**Volume per atom, density of states near the Fermi level and formation energy for a set of crystals that contain tin**

The table below lists the volume per atom, density of states near the Fermi level and formation energy of 9 crystals that contain tin, all calculated with PBE in VASP.

| crystal | structure | volume per atom (Å³) | DOS within 0.2 eV of the Fermi level (states/eV per atom) | formation energy (eV/atom) |
|---|---|---|---|---|
| V6GeSn | Pm-3 | 14.41 | 1.4 | −0.1858 |
| CoAg2Sn | Pm | 17.39 | 0.8 | 0.1804 |
| CoNiSn2 | Pnnm | 17.38 | 0.6 | −0.1343 |
| ZrNiSn | P-62m | 18.14 | 0.6 | −0.5314 |
| Mg6CdSn | P4/mmm | 22.43 | 0.4 | −0.0987 |
| Cu6SnSb | P4/mmm | 14.81 | 0.3 | 0.0622 |
| InAg6Sn | P4/mmm | 19.21 | 0.3 | −0.0212 |
| Ge3Sn3Pb4 | Imm2 | 35.38 | 0.2 | 0.1843 |
| GeSn3C2 | I-4m2 | 20.33 | 0.1 | 0.7133 |

Of all the crystals here, GeSn3C2 has the highest formation energy (0.7133 eV/atom), while ZrNiSn has the lowest (−0.5314 eV/atom). If you plot the density of states near the Fermi level against the formation energy, most points follow a falling trend, so a higher formation energy usually means a lower density of states near the Fermi level. Not every pair follows the trend. Compare CoAg2Sn and Mg6CdSn: the formation energy is 0.1804 eV/atom for CoAg2Sn and −0.0987 eV/atom for Mg6CdSn, while the density of states near the Fermi level is 0.8 states/eV per atom and 0.4 states/eV per atom, so here the density of states near the Fermi level is higher for the crystal whose formation energy is higher. Averaged over the 3 crystals that contain germanium, the formation energy comes to 0.2373 eV/atom, compared with −0.0905 eV/atom for the rest of the table.